Calculated band gaps of crystals that contain carbon

The table below gives the calculated band gaps of 8 crystals that contain carbon, obtained with PBE0 in PySCF. The crystal structures had been relaxed beforehand with PBEsol. The mean atomic mass follows from the formula alone and needs no calculation.

| crystal | structure | mean atomic mass (u) | band gap (eV) |
|---|---|---|---|
| Si3GeC4 | Pmm2 | 25.6 | 3.09 |
| Si3SnC4 | Pmm2 | 31.4 | 2.41 |
| SiC | P6_3mc | 20.0 | 4.01 |
| CaC2 | I4/mmm | 21.4 | 3.06 |
| TiSiC2 | P6_3mc | 25.0 | 2.57 |
| SiCO4 | F-43m | 17.3 | 9.01 |
| ZrSiC2 | P6_3mc | 35.8 | 2.23 |
| HfSiC2 | P6_3mc | 57.6 | 2.57 |

SiCO4 has the largest band gap in the table (9.01 eV), and ZrSiC2 the smallest band gap (2.23 eV). The mean atomic mass generally runs against the band gap: where one is larger, the other is usually lower. Compare HfSiC2 and Si3SnC4: 2.57 eV against 2.41 eV for the band gap, but 57.6 u against 31.4 u for the mean atomic mass, so the mean atomic mass of HfSiC2 is higher despite its larger band gap. The series TiSiC2 2.57 eV, ZrSiC2 2.23 eV, HfSiC2 2.57 eV changes one element down a group, but the band gap neither rises nor falls throughout.